The following table lists 17 films that contain indium together with their ionisation energy, electron affinity and minimum direct gap, values that were obtained from PBEsol calculations carried out in GPAW 26.7.0. The crystal structures used in these calculations had previously been relaxed with r2SCAN.

| crystal | crystal structure | film | ionisation energy (eV) | electron affinity (eV) | minimum direct gap (eV) |
|---|---|---|---|---|---|
| GaInSbP(11-20) | P3m1 | 6.3 Å | 4.86 | 4.5 | 0.710 |
| LiInO2(110) | I4_1/amd | 9.2 Å | 5.47 | 3.9 | 1.607 |
| Ga3In2As5(010) | Cm | 4.1 Å | 5.12 | 3.5 | 1.760 |
| In2SbAs(11-20) | R3m | 6.7 Å | 4.71 | 4.4 | 0.569 |
| InTlS2(100) | I4/mcm | 11.6 Å | 5.81 | 4.8 | 0.984 |
| AlIn2Sb2As(010) | Imm2 | 19.8 Å | 4.59 | 4.3 | 0.279 |
| GaInAs2(11-20) | P3m1 | 6.2 Å | 5.21 | 4.3 | 1.259 |
| NaInSe2(11-20) | R-3m | 6.0 Å | 4.67 | 3.8 | 0.852 |
| Ga2InAs2P(100) | Imm2 | 4.1 Å | 5.26 | 3.5 | 1.890 |
| InCl(001) | Cmcm | 6.8 Å | 5.23 | 3.2 | 2.132 |
| AlGaInP3(010) | Cm | 7.9 Å | 5.43 | 4.0 | 1.569 |
| InAlN2(11-20) | P3m1 | 8.3 Å | 5.30 | 4.5 | 0.825 |
| AlInAsP(100) | Pmn2_1 | 10.2 Å | 5.27 | 4.2 | 1.095 |
| In2AsN(100) | Pmn2_1 | 3.9 Å | 5.02 | 3.3 | 1.801 |
| GaIn3P4(010) | Cm | 4.1 Å | 5.54 | 3.6 | 2.064 |
| ZnIn2Se4(101) | I-42m | 15.3 Å | 5.64 | 4.7 | 0.897 |
| InSb(110) | zinc blende | 6.9 Å | 4.54 | 4.3 | 0.851 |

On the whole, crystals with a larger electron affinity tend to have a smaller minimum direct gap, although the tendency is not without exceptions. An exception can be seen in InTlS2(100) compared with AlIn2Sb2As(010), since InTlS2(100) has a larger electron affinity (4.8 eV as opposed to 4.3 eV) but a larger minimum direct gap (0.984 eV as opposed to 0.279 eV).